Hafnium vacancies in crystals that contain selenium and their calculated maximum shift of a host atom, gap between filled and empty levels and outward shift of the neighbours

The following table gives calculated values of maximum shift of a host atom, gap between filled and empty levels and outward shift of the neighbours for 8 hafnium vacancies in crystals that contain selenium. The calculations were carried out in VASP 6.6.1 at the r2SCAN+D3(BJ) level.

```
crystal     crystal structure                                               defect  max. shift of a host atom (Å)  gap between filled and empty levels (eV)  mean outward shift of neighbours (Å)
ZrHf3SeS7                  Cm           Hf vacancy (site 3 of 3), cell of 23 atoms                          0.913                                      1.07                                 0.046
HfSe2               CdI2 type                         Hf vacancy, cell of 26 atoms                          1.030                                      0.88                                 0.078
Hf2Se3S                  P3m1  Hf vacancy (next to 3 S and 3 Se), cell of 23 atoms                          1.166                                      0.87                                 0.227
ZrHf2Se3S3               P3m1           Hf vacancy (site 2 of 2), cell of 35 atoms                          1.114                                      0.75                                 0.230
HfSeS                    P3m1           Hf vacancy (site 5 of 5), cell of 44 atoms                          0.871                                      0.65                                -0.217
Hf4TeSe7                   Pm           Hf vacancy (site 4 of 4), cell of 23 atoms                          0.771                                      0.00                                 0.053
HfPtSnSe6                P3m1                         Hf vacancy, cell of 35 atoms                          0.225                                      0.00                                -0.008
HfPtSe2S2                  Pm                         Hf vacancy, cell of 23 atoms                          0.328                                      0.00                                -0.015
```

Of all the crystals listed, the Hf vacancy in ZrHf2Se3S3 shows the largest outward shift of the neighbours (0.230 Å) and the Hf vacancy in HfSeS the smallest (-0.217 Å). As a rule, though not without exceptions, the crystals with a larger outward shift of the neighbours are also those with a larger maximum shift of a host atom. One pair that departs from this trend is the Hf vacancy in HfPtSnSe6 and the Hf vacancy in HfSeS. Although the outward shift of the neighbours of the Hf vacancy in HfPtSnSe6 is larger (-0.008 Å compared with -0.217 Å), its maximum shift of a host atom of 0.225 Å is smaller than the 0.871 Å found for the Hf vacancy in HfSeS.